The Fermi velocity and maximum atomic spin moment given here for 6 crystals that contain nitrogen are results of r2SCAN calculations carried out with the unnamed code. All structures had been relaxed with PBEsol before the values were calculated.

| crystal | structure | mean Fermi velocity (×10⁵ m/s) | max. spin moment of an atom (μB) |
|---|---|---|---|
| CrMoCN | P3m1 | 2.49 | 1.17 |
| ZrCrCN | P3m1 | 2.89 | 1.98 |
| TiCrCN | R3m | 3.78 | 2.05 |
| TaCrN2 | Cm | 4.05 | 2.43 |
| NbCrN2 | R-3m | 4.51 | 2.14 |
| TaCrN2 | R-3m | 4.96 | 2.05 |

A Fermi velocity of 4.96 ×10⁵ m/s is calculated for TaCrN2 (R-3m), the highest value in the table. The lowest, 2.49 ×10⁵ m/s, belongs to CrMoCN. Where the maximum atomic spin moment is larger, the Fermi velocity is usually higher too. This does not hold for TaCrN2 (Cm) and TaCrN2 (R-3m). The maximum atomic spin moment of TaCrN2 (Cm) is larger, 2.43 μB against 2.05 μB, while its Fermi velocity is lower, 4.05 ×10⁵ m/s against 4.96 ×10⁵ m/s. A mean Fermi velocity of 3.05 ×10⁵ m/s is found for the 3 crystals that contain carbon, compared with 4.51 ×10⁵ m/s for the rest.